Calculated electron affinity, surface energy, band gap and mean nearest-neighbour distance of films that contain nitrogen

Calculations with PBE in the unnamed code gave the electron affinity, surface energy, band gap and mean nearest-neighbour distance of 9 films that contain nitrogen, which are collected in the table below.

```json
[
  {"crystal": "ScAl3Ga2N6(010)", "crystal structure": "C2/m", "film": "13.4 Å", "electron affinity (eV)": 4.460, "surface energy (J/m²)": 2.6, "band gap (eV)": 0.438, "mean nearest-neighbour distance (Å)": 2.0087},
  {"crystal": "BN(11-20)", "crystal structure": "wurtzite", "film": "3.8 Å", "electron affinity (eV)": 4.026, "surface energy (J/m²)": 2.5, "band gap (eV)": 2.185, "mean nearest-neighbour distance (Å)": 1.4620},
  {"crystal": "AlBN2(010)", "crystal structure": "Pmc2_1", "film": "5.0 Å", "electron affinity (eV)": 4.023, "surface energy (J/m²)": 1.5, "band gap (eV)": 2.089, "mean nearest-neighbour distance (Å)": 1.5816},
  {"crystal": "TaAlN2O(010)", "crystal structure": "Cc", "film": "12.2 Å", "electron affinity (eV)": 3.755, "surface energy (J/m²)": 1.5, "band gap (eV)": 1.330, "mean nearest-neighbour distance (Å)": 1.8188},
  {"crystal": "GaInN2(11-20)", "crystal structure": "R3m", "film": "8.5 Å", "electron affinity (eV)": 4.631, "surface energy (J/m²)": 1.2, "band gap (eV)": 0.590, "mean nearest-neighbour distance (Å)": 1.9773},
  {"crystal": "ScAlIn2N4(010)", "crystal structure": "Cm", "film": "3.4 Å", "electron affinity (eV)": 3.304, "surface energy (J/m²)": 1.1, "band gap (eV)": 1.627, "mean nearest-neighbour distance (Å)": 1.9180},
  {"crystal": "ZnGeN2(11-20)", "crystal structure": "R3m", "film": "9.7 Å", "electron affinity (eV)": 5.049, "surface energy (J/m²)": 1.1, "band gap (eV)": 0.291, "mean nearest-neighbour distance (Å)": 1.8661},
  {"crystal": "NaGe2N3(110)", "crystal structure": "Cmc2_1", "film": "15.1 Å", "electron affinity (eV)": 2.698, "surface energy (J/m²)": 1.0, "band gap (eV)": 1.940, "mean nearest-neighbour distance (Å)": 1.9190},
  {"crystal": "In4P3N(11-20)", "crystal structure": "R3m", "film": "10.2 Å", "electron affinity (eV)": 4.604, "surface energy (J/m²)": 0.4, "band gap (eV)": 0.531, "mean nearest-neighbour distance (Å)": 2.4030}
]
```

Of the crystals in the table, BN(11-20) had the largest band gap, at 2.185 eV, and ZnGeN2(11-20) the smallest, at 0.291 eV. The band gap and the electron affinity generally moved in opposite directions: a larger band gap mostly went with a smaller electron affinity. One exception was BN(11-20), whose band gap of 2.185 eV was larger than the 1.627 eV of ScAlIn2N4(010), while its electron affinity, 4.026 eV, was larger than that of ScAlIn2N4(010), 3.304 eV.